Net spin moment per atom and volume per atom of crystals of space group Pm, calculated values

For 7 crystals of space group Pm, the net spin moment per atom and volume per atom were computed with PBE in VASP 6.6.1. The table shows them. For completeness: the mean atomic mass is derived from the formula alone. With PBE, volumes usually come out slightly too large and densities slightly too low. Calculations of this kind do not show whether all of these crystals can be made, and some of them exist only on paper.

```
crystal      mean atomic mass (u)  net moment per atom (μB)  volume per atom (Å³)
MnCr11As7                    60.6                      0.48                  14.0
ZnAl2FeNi2                   48.8                      0.06                  12.0
La2Mn3Cu9P7                  58.6                      0.21                  14.8
Fe3Co3AsP2                   53.5                      0.70                  11.4
Co2Ni2PtSi3                  64.3                      0.16                  12.4
Lu2Cr12As7                   71.3                      0.06                  15.0
NdFe3B4                      44.4                      0.77                  10.5
```

There is a tendency for the volume per atom to be larger in crystals whose mean atomic mass is higher. Compare Co2Ni2PtSi3 with La2Mn3Cu9P7: mean atomic mass 64.3 u against 58.6 u, volume per atom 12.4 Å³ against 14.8 Å³. The mean atomic mass of Co2Ni2PtSi3 is higher, and still its volume per atom is smaller. For the 3 crystals that contain iron, the volume per atom averages 11.3 Å³. The remaining crystals average 14.1 Å³.